### Calculated elastic constant C13, minimum optical phonon frequency, density and shear modulus of crystals of space group R3m

Each row is one of 10 crystals of space group R3m. The columns give the elastic constant C13, minimum optical phonon frequency, density and shear modulus. These were calculated in UPET with PET-MAD-S 1.6.

| crystal | C13 (GPa) | min. optical phonon at Γ (cm⁻¹) | density (g/cm³) | shear modulus (GPa) |
|---|---|---|---|---|
| Ti4TaC2N3 | 162 | 98 | 7.263 | 160 |
| TiWGeC | 90 | 96 | 9.832 | 78 |
| AlB6P7 | 62 | 87 | 2.886 | 118 |
| Al4P3N | 49 | 95 | 2.502 | 51 |
| MgZn2BeS4 | 41 | 59 | 3.190 | 33 |
| Si12Ge3Sn | 39 | 41 | 3.261 | 49 |
| Al4AsP3 | 37 | 71 | 2.713 | 45 |
| In2CS | 36 | 70 | 5.436 | 32 |
| LiCuIBr | 18 | 32 | 4.369 | 9 |
| Li4MgHg2Ge | 16 | 43 | 6.210 | 15 |

The largest value of the shear modulus is 160 GPa, for Ti4TaC2N3. The smallest is 9 GPa, for LiCuIBr. The elastic constant C13 and the shear modulus tend to rise together. A higher elastic constant C13 mostly goes with a higher shear modulus. Compare TiWGeC and AlB6P7. TiWGeC has a higher elastic constant C13, 90 GPa against 62 GPa. Yet its shear modulus is lower, 78 GPa against 118 GPa. Mean shear modulus of the 3 crystals that contain carbon: 90 GPa. Mean shear modulus of the others: 46 GPa.